## Comparing work function and mean nearest-neighbour distance among films with (111) faces that contain aluminium

Below, 8 films with (111) faces that contain aluminium are compared by their work function and mean nearest-neighbour distance, each calculated with r2SCAN as implemented in the unnamed code.

```
crystal      crystal structure                     film  work function (eV)  mean nearest-neighbour distance (Å)
Al2Au(111)        antifluorite                   10.4 Å               4.205                                2.566
Ti2Al3(111)                  –  12 Å, Ti at the surface               4.388                                2.780
LiAl3(111)          Cu3Au type                   14.0 Å               3.909                                2.788
Al(111)                    fcc                   11.7 Å               4.156                                2.824
Al2Ag3(111)                  –  12 Å, Al at the surface               4.254                                2.833
Al3In2(111)                  –  12 Å, In at the surface               3.720                                2.834
Al3Sb2(111)                  –  12 Å, Sb at the surface               4.091                                2.851
CeAl3(111)          Cu3Au type                   14.9 Å               3.423                                2.937
```

At one end of the range sits Ti2Al3(111), with a work function of 4.388 eV. At the other end is CeAl3(111), with 3.423 eV. Broadly, crystals with a larger mean nearest-neighbour distance tend to have a smaller work function. Not every crystal follows this pattern. Compare Al2Ag3(111) and LiAl3(111), whose mean nearest-neighbour distance values are 2.833 Å and 2.788 Å, respectively. Although the mean nearest-neighbour distance of Al2Ag3(111) is larger, its work function (4.254 eV) is larger than that of LiAl3(111) (3.909 eV).